Results for crystals of space group R32: minimum direct gaps

The table lists the minimum direct gaps of 11 crystals of space group R32, calculated with PW91 in GPAW. The crystal structures were relaxed beforehand with PBEsol. Unlike the other columns, the mean atomic mass requires no calculation, only the formula.

| crystal | minimum direct gap (eV) | mean atomic mass (u) |
|---|---|---|
| KLiBi2O6 | 0.302 | 56.0 |
| NaLiBi2O6 | 0.653 | 54.4 |
| LaAl2BiO6 | 2.865 | 49.8 |
| Sc2ZrPbO6 | 2.384 | 48.4 |
| SrHfAl2O6 | 3.824 | 41.6 |
| ScAl2BiO6 | 2.527 | 40.4 |
| LaYAl2O6 | 4.640 | 37.8 |
| SrAl2SnO6 | 0.794 | 35.6 |
| SrZrAl2O6 | 3.608 | 32.9 |
| ZnSiO3 | 3.692 | 28.3 |
| RbBe2BO3F2 | 6.251 | 22.3 |

- No crystal in the table exceeds the minimum direct gap of RbBe2BO3F2, which is 6.251 eV. None falls below that of KLiBi2O6, which is 0.302 eV.
- Crystals with a larger minimum direct gap tend to have a lower mean atomic mass.
- Compare LaAl2BiO6 and SrAl2SnO6. The minimum direct gap is larger for LaAl2BiO6 (2.865 eV) than for SrAl2SnO6 (0.794 eV), while the mean atomic mass is higher for LaAl2BiO6 (49.8 u) than for SrAl2SnO6 (35.6 u).
- Likewise, the minimum direct gap of SrHfAl2O6 is larger than that of SrZrAl2O6 (3.824 eV against 3.608 eV), but its mean atomic mass, at 41.6 u, is higher than that of SrZrAl2O6 (32.9 u).
- Averaged over the 4 crystals that contain bismuth, the minimum direct gap is 1.587 eV. The remaining crystals average 3.599 eV.